**Mean nearest-neighbour distance and formation energy, crystals that contain carbon**

The mean nearest-neighbour distance and formation energy of 8 crystals that contain carbon were calculated with PBE, using VASP 6.6.1, and are given in the table. Mean atomic mass is not a calculated result. It follows from the formula.

```
crystal,structure,mean nearest-neighbour distance (Å),formation energy (eV/atom),mean atomic mass (u)
VInC2,R3m,1.96,0.61,47.45
Sc3AlC,Pm-3m,2.44,-0.62,34.77
HfTaAlC,P-3m1,2.39,-0.64,99.61
Ta3Nb3C4,P3m1,2.20,-0.62,86.96
Cu2BC2,I4/mmm,1.71,0.91,32.38
HfTaSi8C10,Cm,1.91,-0.10,35.21
Nb3RuCN2,I4mm,2.15,-0.47,59.97
Ti2CN,Imm2,2.16,-0.80,30.44
```

A larger mean nearest-neighbour distance generally goes with a lower formation energy here, though not in every case. One exception: the mean nearest-neighbour distance of Sc3AlC is larger than that of Ti2CN, 2.44 Å against 2.16 Å, yet its formation energy, −0.62 eV/atom, is higher than −0.80 eV/atom. Mean nearest-neighbour distance is largest for Sc3AlC (2.44 Å) and smallest for Cu2BC2 (1.71 Å).